Table of shear modulus, lattice parameter a and Debye temperature for crystals of space group Pm-3m that contain selenium

The shear modulus, lattice parameter a and Debye temperature shown here were obtained from PET-OMat-S calculations in UPET 0.3.1 for 12 crystals of space group Pm-3m that contain selenium.

```
crystal   shear modulus (GPa)   a (Å)  elastic Debye temperature (K)
Mg3ZnSe4                38.95  5.4804                         350.73
MgZn3Se4                36.87  5.4107                         314.07
Ge4SeS3                 33.22  5.5057                         321.61
La4SeS3                 30.07  5.9371                         256.11
Li8SeS3                 29.80  5.7750                         503.78
Zn4TeSe3                28.05  5.4961                         255.24
Cd3PbSe4                26.63  5.8758                         219.72
MgPb3Se4                25.86  6.0907                         208.21
Pb4SeS3                 24.87  6.0637                         199.56
CdPb3Se4                23.79  6.1199                         191.94
Pb4Se3S                 23.67  6.1654                         187.78
K8SeS3                   8.49  7.5403                         213.43
```

I found that a higher shear modulus usually went together with a smaller lattice parameter a. La4SeS3 and Zn4TeSe3 went against this. With 30.07 GPa, La4SeS3 had a higher shear modulus than Zn4TeSe3, which had 28.05 GPa. Even so, the lattice parameter a of La4SeS3, 5.9371 Å, was larger than that of Zn4TeSe3, 5.4961 Å. K8SeS3 came out with the largest lattice parameter a, 7.5403 Å, and MgZn3Se4 with the smallest lattice parameter a, 5.4107 Å.